We calculated band gap, effective hole mass and effective electron mass for 14 crystals of space group P3m1. The method was GLLB-SC. The program was GPAW. The results are listed below. The structures used here come from an earlier relaxation with PBE. The mean atomic mass is derived from the formula, not from the calculations.

```
crystal	band gap (eV)	hole mass (mₑ)	electron mass (mₑ)	mean atomic mass (u)
ZnCdHgTe3	0.40	0.077	0.03	126.86
Zn2CdHg3S6	0.95	0.288	0.10	86.44
Zn6Te2Se3S	0.85	0.267	0.11	76.37
Zn5Hg3S8	1.33	0.463	0.14	74.07
ScGaIn2N4	1.69	0.620	0.18	50.04
MgZn2Cd3S6	2.78	0.551	0.21	57.05
Mg3Se2S	5.00	0.718	0.26	43.82
Zn2Be2SeS3	3.37	0.444	0.27	40.49
YAl3Ga2N6	3.44	1.266	0.27	32.78
MgZn2O3	3.07	1.109	0.32	33.84
Al5BN6	5.99	0.816	0.35	19.15
Si4SnC5	1.66	0.589	0.38	29.11
Si7PbC8	0.59	0.639	0.46	31.24
ZnPbSeS	1.97	0.839	0.88	95.90
```

The band gap ranges from 0.40 eV for ZnCdHgTe3 to 5.99 eV for Al5BN6. A larger band gap tends to go with a larger effective hole mass. Compare Zn2Be2SeS3 with Si7PbC8. The band gap of Zn2Be2SeS3, 3.37 eV, is larger than the 0.59 eV of Si7PbC8. The effective hole mass of Zn2Be2SeS3, 0.444 mₑ, is smaller than the 0.639 mₑ of Si7PbC8. This goes against the tendency. The mean band gap is 0.89 eV for the 3 crystals that contain mercury. For the remaining crystals it is 2.76 eV.